### Computed density of states near the Fermi level, distance to the site's neighbours and change in volume per atom for point defects in crystals that contain nitrogen

The table lists density of states near the Fermi level, distance to the site's neighbours and change in volume per atom for 14 point defects in crystals that contain nitrogen. We compute all values with rSCAN in VASP 6.6.1.

| crystal | crystal structure | defect | DOS within 0.4 eV of the Fermi level (states/eV per atom) | mean distance to neighbours (Å) | change in volume (%) |
|---|---|---|---|---|---|
| Zr2HfCN2 | P3m1 | 25% P | 0.291 | 2.45 | 3.558 |
| TiTaNbN3 | P-6m2 | 16.7% Bi | 0.341 | 2.39 | 3.343 |
| Ta2W3CN4 | P-6m2 | P-doped, cell of 40 atoms | 0.346 | 2.33 | 1.880 |
| Hf4CN3 | R-3m | 16.7% B | 0.261 | 2.32 | 2.595 |
| Hf4Nb2CN5 | P-3m1 | 20% O | 0.275 | 2.29 | 0.276 |
| MoN | P6_3/mmc | 25% O | 0.548 | 2.29 | 1.447 |
| RuMo7N8 | P-3m1 | 14.3% Nb | 0.463 | 2.28 | 1.227 |
| Hf3TiN4 | R-3m | 25% C | 0.294 | 2.26 | 2.163 |
| ZrN | rock salt | 12.5% V | 0.279 | 2.25 | -2.293 |
| ZrHf2Ti2N5 | I4/mmm | 20% O | 0.337 | 2.25 | -0.112 |
| Zr2HfN3 | P-3m1 | 25% Nb | 0.274 | 2.24 | -2.139 |
| Zr3MoN4 | P-6m2 | Hf-doped, cell of 32 atoms | 0.499 | 2.24 | -0.281 |
| TiMoN2 | P-6m2 | 25% Nb | 0.236 | 2.20 | 1.422 |
| ZrTiN2 | R-3m | 25% W | 0.412 | 2.17 | -2.520 |

We see a general tendency for a larger change in volume per atom to go with a larger distance to the site's neighbours. TiMoN2 with 25% Nb and ZrN with 12.5% V do not fit the tendency. With the larger change in volume per atom (1.422 % against -2.293 %), TiMoN2 with 25% Nb still has the smaller distance to the site's neighbours (2.20 Å against 2.25 Å). Among these crystals, 6 contain zirconium. Their change in volume per atom averages -0.631 %, while the rest average 1.794 %.